### Results: volume per atom and maximum atomic spin moment of crystals that contain oxygen

The table below lists the volume per atom and maximum atomic spin moment of 10 crystals that contain oxygen, all calculated with PBE+U in VASP 6.6.1.

```
crystal      structure  volume per atom (Å³)  max. spin moment of an atom (μB)
VInCo2O6          Cmcm                 14.10                               2.7
Mn4PbO8           C2/m                 13.13                               4.3
MnCu2SiO4           Pc                 12.80                               4.6
MgCoIr3O8       P6_3mc                 11.75                               2.7
Li5V5Fe2O12         C2                  9.53                               3.7
SrMnB3O7          Cmme                  9.51                               3.9
MgZn8FeO10          P1                 12.48                               3.7
YCr2AgO6        Pmn2_1                 11.18                               2.8
SrCo2Sn2O8          P1                 17.24                               3.0
Rb6FeO4         P6_3mc                 26.02                               4.1
```

In this set, SrMnB3O7 has the smallest volume per atom, at 9.51 Å³, and Rb6FeO4 the largest volume per atom, at 26.02 Å³. The table shows no clear relationship between the maximum atomic spin moment and the volume per atom.